Densities of states near the Fermi level for a set of crystals of two elements

The table below lists the densities of states near the Fermi level of 15 crystals of two elements, which we calculate with PBE in ABINIT 10.8.3. We use crystal structures that were relaxed beforehand with LDA. We take the mean atomic mass directly from the formula rather than from the calculations.

| crystal | DOS within 0.2 eV of the Fermi level (states/eV per atom) | mean atomic mass (u) |
|---|---|---|
| Au3Sn (P-6m2) | 0.31 | 177.41 |
| Ta3Mo (P4/mmm) | 1.09 | 159.70 |
| IrMo (WC type) | 0.76 | 144.09 |
| AgMo (WC type) | 0.73 | 101.91 |
| AlAg3 (Fm-3m) | 0.25 | 87.65 |
| Ge3Sn (P-6m2) | 0.45 | 84.15 |
| AlRu3 (Fm-3m) | 1.25 | 82.55 |
| CuMo (WC type) | 0.71 | 79.75 |
| Cu3Sn (P-6m2) | 0.38 | 77.34 |
| CoCu2 (fluorite) | 1.71 | 62.01 |
| AlMo (WC type) | 0.64 | 61.47 |
| AlCu3 (Fm-3m) | 0.26 | 54.41 |
| Ag2O3 (Pn-3m) | 0.72 | 52.75 |
| Ti3Al (Fm-3m) | 1.19 | 42.65 |
| CoSi2 (fluorite) | 0.33 | 38.37 |

The table shows no clear relation between the mean atomic mass and the density of states near the Fermi level.